### Young's modulus, lattice parameter a, maximum zone-centre phonon frequency without LO shift and elastic constant C44 computed for crystals with the spinel structure

This file covers 8 crystals with the spinel structure. Their Young's modulus, lattice parameter a, maximum zone-centre phonon frequency without LO shift and elastic constant C44 are results of calculations with MACE-MPA-0 in MACE 0.3.16, not measured values.

| crystal | Young's modulus (GPa) | a (Å) | max. phonon at Γ, no LO shift (cm⁻¹) | C44 (GPa) |
|---|---|---|---|---|
| CaMn2Se4 | 18.01 | 11.211 | 242.4 | 17 |
| CaY2Se4 | 21.80 | 12.069 | 206.2 | 16 |
| LiTi2Se4 | 41.00 | 10.743 | 345.8 | 21 |
| La2CdS4 | 43.27 | 11.790 | 293.0 | 19 |
| V2ZnSe4 | 56.42 | 10.637 | 235.2 | 24 |
| ZnFe2Se4 | 77.58 | 10.235 | 245.0 | 36 |
| Ti2CoO4 | 128.03 | 8.524 | 489.0 | 47 |
| Sc2CdO4 | 134.20 | 9.065 | 601.4 | 73 |

Across the table, the Young's modulus mostly rises with the elastic constant C44, though not in every case. The tendency does not hold for CaMn2Se4 and CaY2Se4. Although the elastic constant C44 of CaMn2Se4 is higher (17 GPa compared with 16 GPa), its Young's modulus, 18.01 GPa, is lower than that of CaY2Se4, 21.80 GPa. Values of the Young's modulus lie between 18.01 GPa, for CaMn2Se4, and 134.20 GPa, for Sc2CdO4. The 5 crystals that contain selenium have a mean Young's modulus of 42.96 GPa, compared with 101.83 GPa for the others.